### Calculated density of states near the Fermi level and mean nearest-neighbour distance of crystals that contain tin

Calculated values of density of states near the Fermi level and mean nearest-neighbour distance are given for 11 crystals that contain tin. All calculations were carried out in GPAW 26.7.0 at the PBEsol level.

| crystal | DOS within 0.2 eV of the Fermi level (states/eV per atom) | mean nearest-neighbour distance (Å) |
|---|---|---|
| AlSn3N (Pm-3m) | 0.49 | 2.54 |
| Rh3Sn2S2 (R-3m) | 0.57 | 2.44 |
| NaSn2As2 (R-3m) | 0.32 | 2.76 |
| PtSnPb4C4 (P3m1) | 0.43 | 2.29 |
| PdSnCl6 (R-3) | 0.78 | 2.44 |
| Al2SnPbO6 (R32) | 0.08 | 1.98 |
| ScAgSn (half-Heusler) | 0.14 | 2.78 |
| IrSn2 (fluorite) | 0.43 | 2.74 |
| CdSnTeSe (P3m1) | 0.06 | 2.77 |
| GeSn3Pb4 (P-43m) | 0.19 | 2.81 |
| Si3GeSnC3 (Cm) | 0.06 | 2.00 |

No clear relation between the density of states near the Fermi level and the mean nearest-neighbour distance is seen in this table.